### Table: lattice parameter b and density of crystals of space group Pm that contain nitrogen

Entries: 12 crystals of space group Pm that contain nitrogen. Columns: lattice parameter b and density, as calculated with PBE in VASP 6.6.1.

```json
[
  {"crystal": "Ta4NbWCN5", "b (Å)": 2.9133, "density (g/cm³)": 13.0},
  {"crystal": "Y2AlGaIn2N6", "b (Å)": 3.2951, "density (g/cm³)": 6.6},
  {"crystal": "Si3GePb2N8", "b (Å)": 3.1449, "density (g/cm³)": 6.1},
  {"crystal": "Si2PbN4", "b (Å)": 3.1094, "density (g/cm³)": 6.0},
  {"crystal": "Hf2Si3GeN8", "b (Å)": 3.1119, "density (g/cm³)": 5.8},
  {"crystal": "HfGe5N8", "b (Å)": 3.1650, "density (g/cm³)": 5.8},
  {"crystal": "GeSn5N8", "b (Å)": 3.4081, "density (g/cm³)": 5.7},
  {"crystal": "In3AsPN", "b (Å)": 4.0479, "density (g/cm³)": 5.5},
  {"crystal": "AlGa2InAs2N2", "b (Å)": 3.6356, "density (g/cm³)": 5.3},
  {"crystal": "Zr3HfSi2N8", "b (Å)": 3.2966, "density (g/cm³)": 5.0},
  {"crystal": "Y4Ga3BN8", "b (Å)": 3.6736, "density (g/cm³)": 4.8},
  {"crystal": "Al3InN4", "b (Å)": 3.2207, "density (g/cm³)": 4.4}
]
```

The lattice parameter b tends to fall as the density rises, with some exceptions. The comparison between In3AsPN and Al3InN4 breaks the pattern. The density is 5.5 g/cm³ for In3AsPN and 4.4 g/cm³ for Al3InN4, but the lattice parameter b of In3AsPN, 4.0479 Å, is larger than the 3.2207 Å found for Al3InN4. In3AsPN has the largest lattice parameter b (4.0479 Å), Ta4NbWCN5 the smallest (2.9133 Å).